**Crystals that contain nitrogen: net spin moments per atom**

We calculated the net spin moments per atom of 8 crystals that contain nitrogen. The method was MS2. The program was VASP 6.6.1. The results are collected in the table below. Keep in mind how the structures were prepared. They were relaxed earlier with PBEsol. One column is different from the others. The mean atomic mass comes from the formula, not from the calculations.

| crystal | structure | net moment per atom (μB) | mean atomic mass (u) |
|---|---|---|---|
| HfTi2N3 | R32 | 0.244 | 52.7 |
| Ta4CrW3N8 | P3m1 | 0.153 | 90.0 |
| ZrCrN2 | P-6m2 | 0.729 | 42.8 |
| CrN | rock salt | 1.383 | 33.0 |
| TiNbCrN3 | P3m1 | 0.400 | 39.1 |
| TiN | WC type | 0.301 | 30.9 |
| Cu2NCl | P3m1 | 0.190 | 44.1 |
| Ta4Cr3WN8 | P-6m2 | 0.247 | 73.5 |

There is a tendency in the table. Crystals with a larger net spin moment per atom generally show a lower mean atomic mass. It holds for most crystals, but not necessarily for all. The trend has exceptions, and ZrCrN2 and TiN are one example. ZrCrN2 has a larger net spin moment per atom than TiN (0.729 μB versus 0.301 μB). Still, the mean atomic mass of ZrCrN2 is higher (42.8 u versus 30.9 u). Here is one more case that does not follow the tendency. It concerns Ta4Cr3WN8 and Cu2NCl. Ta4Cr3WN8 has a larger net spin moment per atom than Cu2NCl (0.247 μB and 0.190 μB). But Ta4Cr3WN8 has a higher mean atomic mass (73.5 u and 44.1 u). Which crystal has the largest net spin moment per atom? The answer is CrN, with 1.383 μB. The smallest net spin moment per atom is found for Ta4CrW3N8, with 0.153 μB.